**Mean nearest-neighbour distance, density and band gap for a set of crystals that contain selenium**

The table lists 13 crystals that contain selenium. For each one it gives the mean nearest-neighbour distance, density and band gap. All values were calculated with r2SCAN in the unnamed plane-wave code.

```
crystal      structure  mean nearest-neighbour distance (Å)  density (g/cm³)  band gap (eV)
BeCu2GeSe4         I-4                               2.3041              5.4          0.617
Cu2SiSe3            Cc                               2.3219              5.2          0.685
Zn4SeS3           P3m1                               2.3457              4.5          2.170
TaCu3Se3S          R3m                               2.3637              6.0          1.817
AlWSe2S2          Cmmm                               2.3960              5.8          0.000
AlCd2AgSe4       I-42m                               2.4964              5.3          1.304
Zn3CdTe2Se2       Fmm2                               2.5460              5.5          1.237
MgCd3Se4         P-43m                               2.6074              5.0          1.569
HgSe          P6_3/mmc                               2.6169              7.9          0.000
Mg5ZnSe6        P4/mmm                               2.6994              4.5          1.063
BaMo3Se3        P6_3/m                               2.7592              6.9          0.000
HgPtTeSe        P4/mmm                               2.8047             11.2          0.000
InAuSe2           R-3m                               2.8047              8.8          0.000
```

There is a clear trend. A larger band gap tends to come with a lower density. A few crystals may break it. Not every crystal fits. TaCu3Se3S has a larger band gap than Cu2SiSe3, 1.817 eV against 0.685 eV. Yet its density is higher, 6.0 g/cm³ against 5.2 g/cm³.